## Computed values of distance to the site's neighbours and change in volume per atom for point defects in crystals that contain oxygen

The following table gives the calculated distance to the site's neighbours and change in volume per atom of 19 point defects in crystals that contain oxygen. The calculations were carried out with PET-OMat-S in UPET 0.3.1.

| crystal | crystal structure | defect | mean distance to neighbours (Å) | change in volume (%) |
|---|---|---|---|---|
| HfSiO4 | Cmmm | 12.5% P | 2.21 | 19.63 |
| Ba2In2O5 | Ima2 | P-doped, cell of 36 atoms | 2.49 | 4.68 |
| Y3TiO6 | P-62m | 5.56% P | 2.33 | 3.67 |
| TiSiO4 | F-43m | Al-doped, cell of 24 atoms | 1.75 | 2.78 |
| Ta2O5 | Pmmn | 25% Lu | 2.17 | 2.65 |
| Y2Si2O7 | C2/m | Sr-doped, cell of 33 atoms | 2.54 | 2.43 |
| Al2O3 | Pbcn | Ge-doped, cell of 40 atoms | 2.06 | 1.69 |
| SiGeO4 | C2 | Ga-doped, cell of 36 atoms | 1.84 | 1.40 |
| Cu2As2O7 | C2 | 25% Ag | 2.14 | 0.86 |
| MgO | wurtzite | 6.25% N | 2.06 | 0.79 |
| Ca3ZnCu2O6 | P2/m | 8.33% N | 1.88 | 0.74 |
| Zn5CdO6 | P3m1 | Fe-doped, cell of 36 atoms | 1.97 | -0.05 |
| Zn3CdO4 | Amm2 | 8.33% Cu | 2.04 | -0.15 |
| ZnO | rock salt | 25% N | 2.17 | -0.34 |
| Bi2O3 | P31c | As-doped, cell of 40 atoms | 1.84 | -0.78 |
| Ba2ScNbO6 | Fm-3m | 25% Ti | 2.02 | -0.95 |
| Pt2Bi2O7 | Fd-3m | Al-doped, cell of 44 atoms | 1.98 | -1.52 |
| RbYO2 | R-3m | Hf-doped, cell of 28 atoms | 2.15 | -1.84 |
| BaCoO3 | P6_3/mmc | 25% Sr | 2.91 | -2.42 |

The largest change in volume per atom in the table is found for HfSiO4 with 12.5% P (19.63 %), and the smallest change in volume per atom for BaCoO3 with 25% Sr (-2.42 %). For these crystals, knowledge of the change in volume per atom gives no clear indication of the distance to the site's neighbours. A mean change in volume per atom of 6.56 % is obtained for the 4 crystals that contain silicon, as compared with 0.47 % for the others.